## Crystals of four elements: minimum direct gaps

We calculate the minimum direct gaps of 10 crystals of four elements with PBE, using SIESTA 5.4.2, and collect the results in the table below. All structures come from a prior relaxation with r2SCAN. Unlike the other values, the mean atomic mass follows directly from the formula.

```
crystal             minimum direct gap (eV)  mean atomic mass (u)
NaLaHf2O6 (I-42m)                      4.00                  61.5
Ba2ZrHfO6 (P4/mmm)                     3.35                  64.0
Cd2SiSnO6 (R3)                         1.76                  46.8
KLaHf2O6 (P4/mmm)                      3.68                  63.1
SrTi2PbO6 (I-42m)                      1.94                  48.7
Hf3Ti3N4O6 (Cm)                        2.07                  51.9
K3TaNb2O9 (P4/mmm)                     1.96                  41.9
Sr2ZrHfO6 (P4mm)                       3.55                  54.1
LaYAl2O6 (R32)                         4.53                  37.8
Pb4TeSeS2 (I-4m2)                      0.24                 137.4
```

We find no clear link between minimum direct gap and mean atomic mass in these data. The minimum direct gap ranges from 0.24 eV for Pb4TeSeS2 to 4.53 eV for LaYAl2O6. Whether all of these crystals can be made remains open, since calculations of this kind do not show it. Some exist only on paper.